For 17 gallium-doped crystals, distance to the site's neighbours and change in volume per atom were calculated with PBEsol in VASP 6.6.1, and the table gives the results.

| crystal | crystal structure | defect | mean distance to neighbours (Å) | change in volume (%) |
|---|---|---|---|---|
| Al4Ag3 | R3m | Ga-doped, cell of 28 atoms | 2.85 | 0.08 |
| NbAl2Ni | I-4m2 | Ga-doped, cell of 36 atoms | 2.73 | -0.10 |
| W2MoSi6 | Fmmm | Ga-doped, cell of 27 atoms | 2.64 | 0.64 |
| TiFe2Sn | Heusler | Ga-doped, cell of 32 atoms | 2.52 | -1.30 |
| Mg2Zn4Se3S3 | P3m1 | Ga-doped, cell of 36 atoms | 2.51 | 1.21 |
| Cd2SeS | P3m1 | Ga-doped, cell of 32 atoms | 2.45 | -0.18 |
| Si3Ge | Pmma | Ga-doped, cell of 32 atoms | 2.39 | 0.45 |
| AlP | wurtzite | Ga-doped, cell of 36 atoms | 2.36 | -0.09 |
| Cd3Hg3SeS5 | P3m1 | Ga-doped, cell of 36 atoms | 2.33 | -0.65 |
| CdCu2SnS4 | I-42m | Ga-doped, cell of 32 atoms | 2.30 | -1.75 |
| ZrC | P6_3mc | Ga-doped, cell of 36 atoms | 2.11 | -1.06 |
| Mg2HfSiO6 | R3 | Ga-doped, cell of 40 atoms | 2.02 | -1.01 |
| SiC | P3m1 | Ga-doped, cell of 40 atoms | 1.99 | 0.91 |
| Si2GeSnO8 | Immm | Ga-doped, cell of 48 atoms | 1.94 | -1.24 |
| MgZn3O4 | P3m1 | Ga-doped, cell of 48 atoms | 1.89 | 0.47 |
| Mg3CdO4 | P-4m2 | Ga-doped, cell of 32 atoms | 1.89 | 0.37 |
| ZnCdO2 | R3m | Ga-doped, cell of 28 atoms | 1.87 | -2.02 |

Knowing the distance to the site's neighbours of a crystal here says little about its change in volume per atom. The distance to the site's neighbours averages 1.92 Å among the 5 crystals that contain oxygen and 2.43 Å among the rest.

At the ends of the distance to the site's neighbours range stand Ga-doped ZnCdO2, with 1.87 Å, and Ga-doped Al4Ag3, with 2.85 Å. With distance to the site's neighbours 1.89 Å for Ga-doped Mg3CdO4 and 1.87 Å for Ga-doped ZnCdO2, the two are close, yet their changes in volume per atom differ clearly: 0.37 % against -2.02 %.